We calculate the bulk modulus and volume per atom of 8 crystals of space group P2_1/m that contain sulfur with PET-OMat-S+D3(BJ), using UPET, and collect the values in the table below. The column for mean atomic mass comes from the formula alone and not from the calculations.

| crystal | bulk modulus (GPa) | volume per atom (Å³) | mean atomic mass (u) |
|---|---|---|---|
| Hg2SeS | 22.00 | 25.4 | 128.05 |
| Sn2Se3S | 37.29 | 25.1 | 84.40 |
| In3BiS6 | 40.25 | 22.9 | 74.58 |
| CdSCl | 51.21 | 22.3 | 59.97 |
| ZrS3 | 42.58 | 20.1 | 46.85 |
| HfS3 | 43.42 | 19.8 | 68.67 |
| WMoSe3S | 54.47 | 19.3 | 91.46 |
| TiS3 | 45.34 | 17.6 | 36.01 |

The bulk modulus is highest for WMoSe3S, at 54.47 GPa, and lowest for Hg2SeS, at 22.00 GPa. In most cases, a crystal with a higher bulk modulus has a smaller volume per atom. An exception is CdSCl: its bulk modulus of 51.21 GPa is higher than that of HfS3 (43.42 GPa), while its volume per atom of 22.3 Å³ is larger than that of HfS3 (19.8 Å³).